Calculated densities of crystals that contain tellurium

Calculations with revTPSS in VASP 6.6.1 give the densities for the 6 crystals that contain tellurium in the table below. The mean atomic mass is fixed by the composition, so it is given here without any calculation.

```json
[
  {"crystal": "Mg3TeO2 (P-3m1)", "mean atomic mass (u)": 39, "density (g/cm³)": 4.45},
  {"crystal": "AsTe (rock salt)", "mean atomic mass (u)": 101, "density (g/cm³)": 6.64},
  {"crystal": "MgPbTeSe (P3m1)", "mean atomic mass (u)": 110, "density (g/cm³)": 5.19},
  {"crystal": "Sn3Te2Se (P-3m1)", "mean atomic mass (u)": 115, "density (g/cm³)": 6.39},
  {"crystal": "Pb3TeSe2 (Immm)", "mean atomic mass (u)": 151, "density (g/cm³)": 8.17},
  {"crystal": "SnPb4Te5 (I4/mmm)", "mean atomic mass (u)": 159, "density (g/cm³)": 7.81}
]
```

The density ranges from 4.45 g/cm³ for Mg3TeO2 up to 8.17 g/cm³ for Pb3TeSe2. There is a tendency for the density and the mean atomic mass to rise together: crystals with a higher density usually have a higher mean atomic mass. AsTe and MgPbTeSe go against this. Although AsTe has the higher density of the two (6.64 g/cm³ and 5.19 g/cm³), its mean atomic mass of 101 u is lower than the 110 u of MgPbTeSe. MgPbTeSe is less dense than AsTe because its atoms take up more room, 35.03 Å³ per atom against 25.32 Å³. This more than makes up for their greater mass. Splitting the table in two, we find a mean density of 7.06 g/cm³ for the 3 crystals that contain lead and of 5.83 g/cm³ for the rest.